### Band gaps of crystals that contain tin

The table below lists the band gaps of 8 crystals that contain tin, which I calculated with G0W0@PBE in ABINIT. All structures had been relaxed with r2SCAN+D3(BJ) first, and the calculations here were done on those. I took the mean atomic mass directly from the formula, as it did not come out of the calculations.

| crystal | mean atomic mass (u) | band gap (eV) |
|---|---|---|
| HfSnSe4 (P-3m1) | 102.2 | 1.14 |
| SnSe2 (P6_3mc) | 92.2 | 1.02 |
| ZrSnSe4 (P-3m1) | 87.6 | 0.92 |
| HfSnSe2S2 (P-3m1) | 86.5 | 0.79 |
| HfSnS4 (P3m1) | 70.9 | 2.21 |
| SnS2 (P6_3mc) | 60.9 | 2.15 |
| ZrSnS4 (P-3m1) | 56.4 | 1.75 |
| SnF4 (I4/mmm) | 38.9 | 6.72 |

Of all the crystals in the table, SnF4 came out with the largest band gap, 6.72 eV, while HfSnSe2S2 came out with the smallest band gap, 0.79 eV. The mean atomic mass and the band gap tended to move in opposite directions: where the mean atomic mass was higher, the band gap was mostly smaller. One exception was HfSnSe4: its mean atomic mass was higher than that of HfSnSe2S2 (102.2 u against 86.5 u), yet its band gap was larger (1.14 eV against 0.79 eV).